For 8 crystals of space group R3m, the table gives Fermi velocity, density of states near the Fermi level and formation energy as calculated with PBE in GPAW.

```
crystal   mean Fermi velocity (×10⁵ m/s)  DOS within 0.2 eV of the Fermi level (states/eV per atom)  formation energy (eV/atom)
AlCoAg                              3.32                                                       0.67                       0.044
ZnCuSe2                             4.22                                                       0.52                      −0.393
Cu2PBr                              4.28                                                       0.52                      −0.022
VWCN                                4.39                                                       0.46                      −0.324
NbMoCN                              5.16                                                       0.40                      −0.463
BaHfBiSb                            5.64                                                       0.24                      −0.620
NbWCN                               6.09                                                       0.36                      −0.362
TaWCN                               6.54                                                       0.32                      −0.332
```

As a rule, where the density of states near the Fermi level is higher, the Fermi velocity is lower. NbWCN and BaHfBiSb run against this: NbWCN has the higher density of states near the Fermi level (0.36 states/eV per atom against 0.24 states/eV per atom), yet its Fermi velocity is higher (6.09 ×10⁵ m/s against 5.64 ×10⁵ m/s). AlCoAg has the highest density of states near the Fermi level, 0.67 states/eV per atom, and BaHfBiSb the lowest, 0.24 states/eV per atom. The series VWCN 0.46 states/eV per atom, NbWCN 0.36 states/eV per atom, TaWCN 0.32 states/eV per atom replaces one element by the next in its group, and each step lowers the density of states near the Fermi level.